# Project table of crystals that contain vanadium with maximum zone-centre phonon frequency without LO shift and bulk modulus

What follows are 8 crystals that contain vanadium with their maximum zone-centre phonon frequency without LO shift and bulk modulus. Every value comes from our own SevenNet-l3i5 calculations in SevenNet.

| crystal | max. phonon at Γ, no LO shift (cm⁻¹) | bulk modulus (GPa) |
|---|---|---|
| TiNbV2O8 (Pmmm) | 756.16 | 224 |
| HfTi4V2N7 (R3m) | 707.28 | 319 |
| VCo3N (Pm-3m) | 585.81 | 219 |
| Nb3VO8 (Pmmm) | 580.11 | 177 |
| TaVN2 (Imm2) | 531.33 | 266 |
| V2CoNiSi8 (R3m) | 476.90 | 169 |
| VMo2Si6 (Fmmm) | 448.61 | 201 |
| YVSi2 (Pmc2_1) | 423.26 | 100 |

The maximum zone-centre phonon frequency without LO shift ranges from 423.26 cm⁻¹ for YVSi2 up to 756.16 cm⁻¹ for TiNbV2O8. Where the bulk modulus is higher, the maximum zone-centre phonon frequency without LO shift is usually higher too. For TaVN2 and VCo3N the rule breaks down. The bulk modulus is 266 GPa for TaVN2 and 219 GPa for VCo3N, while the maximum zone-centre phonon frequency without LO shift is 531.33 cm⁻¹ for TaVN2 and 585.81 cm⁻¹ for VCo3N, so the maximum zone-centre phonon frequency without LO shift of TaVN2 is lower. Split the table in two: the 3 crystals that contain silicon average 449.59 cm⁻¹ in maximum zone-centre phonon frequency without LO shift, and the rest average 632.14 cm⁻¹.